Calculated formation energy, band gap and maximum atomic spin moment for crystals that contain potassium

Below are the calculated formation energy, band gap and maximum atomic spin moment of 9 crystals that contain potassium. The calculations used PBE as implemented in GPAW. The mean atomic mass depends only on the formula of a crystal and is therefore not part of the calculated results.

| crystal | structure | formation energy (eV/atom) | band gap (eV) | max. spin moment of an atom (μB) | mean atomic mass (u) |
|---|---|---|---|---|---|
| KFe2Hg9 | P6/mmm | 0.17 | 0.000 | 2.717 | 163 |
| KCo2Hg9 | P6/mmm | 0.14 | 0.000 | 1.270 | 164 |
| K2OsH5Br | I4mm | -0.21 | 0.273 | 1.077 | 39 |
| KFeTe2 | C2/c | -0.48 | 0.258 | 2.833 | 88 |
| KCoS2 | C2/c | -0.68 | 0.000 | 1.109 | 41 |
| KMoAsCl2 | P-6m2 | -0.82 | 0.000 | 1.192 | 56 |
| KTiTeO | Pmm2 | -1.37 | 0.000 | 0.794 | 58 |
| K2FeCuF6 | P4/mmm | -2.24 | 0.000 | 3.906 | 31 |
| K2NaMoF6 | Fm-3m | -2.63 | 2.120 | 2.458 | 31 |

There is a general tendency for a higher mean atomic mass to go with a higher formation energy. A departure from this pattern is seen for KTiTeO and K2OsH5Br. Their mean atomic masses are 58 u and 39 u, so KTiTeO has the higher mean atomic mass, but the formation energies are -1.37 eV/atom and -0.21 eV/atom, so the formation energy of KTiTeO is lower. Among these crystals, KFe2Hg9 has the highest formation energy, 0.17 eV/atom, and K2NaMoF6 has the lowest, -2.63 eV/atom.